Results for crystals of space group P-3m1: density of states near the Fermi level and volume per atom

Below are density of states near the Fermi level and volume per atom of 10 crystals of space group P-3m1, all computed with LDA using SIESTA 5.4.2.

```
crystal	DOS within 0.2 eV of the Fermi level (states/eV per atom)	volume per atom (Å³)
TaSn2Te6	0.6	28.18
TiTaTe4	0.6	24.96
NaTi3Se6	0.5	20.25
Ti3AgSe6	0.5	19.91
VPt2Se6	0.4	19.73
AlIn2P3	0.5	18.74
HfNbAlC	0.3	14.99
TiAlWC	0.3	13.03
NbVN2	0.4	9.42
Ti3CN2	0.4	9.35
```

Crystals whose volume per atom is larger tend to have a higher density of states near the Fermi level as well. An exception: HfNbAlC has the larger volume per atom (14.99 Å³ against 9.35 Å³ for Ti3CN2) but a lower density of states near the Fermi level (0.3 states/eV per atom against 0.4 states/eV per atom). Measured volumes are usually slightly larger than those from LDA, so its densities are usually slightly too high.